The longitudinal speed of sound, elastic constant C11 and density of 10 crystals of the Cu3Au type were computed with r2SCAN. The unnamed code was used for all runs, and the table shows the results.

```
crystal  longitudinal speed of sound (km/s)  C11 (GPa)  density (g/cm³)
YAl3                                  6.849      170.9            3.685
VRh3                                  6.763      444.9           11.114
NbRh3                                 6.479      430.4           11.541
TaRh3                                 5.987      446.1           14.097
Zn3Mo                                 5.594      245.4            8.663
NbZn3                                 5.494      216.1            8.085
Cu3Pt                                 4.621      234.8           12.803
PdPt3                                 4.185      307.2           18.950
LaGa3                                 4.090      112.3            6.562
Cd3Ni                                 3.733      112.3            9.373
```

In general, a higher elastic constant C11 goes with a higher density. VRh3 and Cu3Pt break the tendency. With 444.9 GPa, VRh3 has a higher elastic constant C11 than Cu3Pt, which has 234.8 GPa. Yet the density of VRh3, 11.114 g/cm³, is lower than that of Cu3Pt, 12.803 g/cm³.

The series VRh3 444.9 GPa, NbRh3 430.4 GPa, TaRh3 446.1 GPa replaces one element by the next one down its group. The elastic constant C11 neither rises nor falls all the way. The mean elastic constant C11 is 440.5 GPa for the 3 crystals that contain rhodium, and 199.9 GPa for the others.